Table of density, mean nearest-neighbour distance and formation energy for crystals of space group P2/m

This data set holds 6 crystals of space group P2/m with their density, mean nearest-neighbour distance and formation energy, all calculated with HSE06 using the unnamed plane-wave code.

| crystal | density (g/cm³) | mean nearest-neighbour distance (Å) | formation energy (eV/atom) |
|---|---|---|---|
| CaCuAuSn2 | 7.7 | 2.7607 | −0.416 |
| Ta2Pd5Ir5 | 17.4 | 2.7131 | −0.329 |
| TaNb2In | 10.4 | 2.7789 | 0.173 |
| TaMoAs4 | 9.3 | 2.5528 | −0.453 |
| AlGaCu2O4 | 5.7 | 1.8785 | −1.803 |
| NbMoAs4 | 7.9 | 2.5566 | −0.491 |

The density was highest for Ta2Pd5Ir5 and lowest for AlGaCu2O4, with values of 17.4 g/cm³ and 5.7 g/cm³. A higher density tended to go with a higher formation energy in this table. Not every pair followed it. Ta2Pd5Ir5 had a higher density than TaNb2In (17.4 g/cm³ against 10.4 g/cm³), but a formation energy of −0.329 eV/atom, which was lower than the 0.173 eV/atom of TaNb2In. The 3 crystals that contain tantalum had a mean density of 12.4 g/cm³, the others one of 7.1 g/cm³.